This table contains calculated values of the maximum atomic spin moments for 17 crystals of four elements. The calculations were made with r2SCAN in VASP 6.6.1. All structures had been relaxed with PBE+U before the values were calculated. Unlike the other values, the mean atomic mass is obtained from the formula alone.

```
crystal       structure  max. spin moment of an atom (μB)  mean atomic mass (u)
Ni6BiPO12         F-43m                              1.48                  39.2
Cr3CoAg3O8         C2/m                              2.84                  44.4
Na14MnFeO9           P3                              4.39                  23.1
BaV3CoO10           P-1                              2.88                  33.9
Cs2InNiF6         Fm-3m                              1.65                  55.3
TaNb3V4O20           Pm                              0.00                  35.1
YFe4Co3O12         Im-3                              4.06                  34.1
V6Zn2NiO18          P-1                              1.63                  29.0
La3FePbO8          Cmcm                              3.93                  62.1
Be3TlNiF9         P-6c2                              1.79                  32.9
Cs2Ni2Bi2O7       P-3m1                              1.85                  70.2
Ba6Mn5IrO18        P3m1                              3.63                  52.6
K3NaCr2F12        P-4m2                              1.95                  26.2
NaFeAg2O3      P4_2/mnm                              2.81                  48.9
V3Ag2SbO8          C2/m                              1.84                  44.2
Na12Li2Mn2O9        P-3                              4.38                  21.7
RbKCoF5            C2/m                              3.20                  34.8
```

Among the crystals listed, the maximum atomic spin moment is largest for Na14MnFeO9 at 4.39 μB and smallest for TaNb3V4O20 at 0.00 μB. Sorting by the mean atomic mass does not bring the maximum atomic spin moment into any recognisable order. For TaNb3V4O20 and RbKCoF5, the mean atomic mass is almost the same (35.1 u, 34.8 u), whereas the maximum atomic spin moment is clearly different (0.00 μB, 3.20 μB).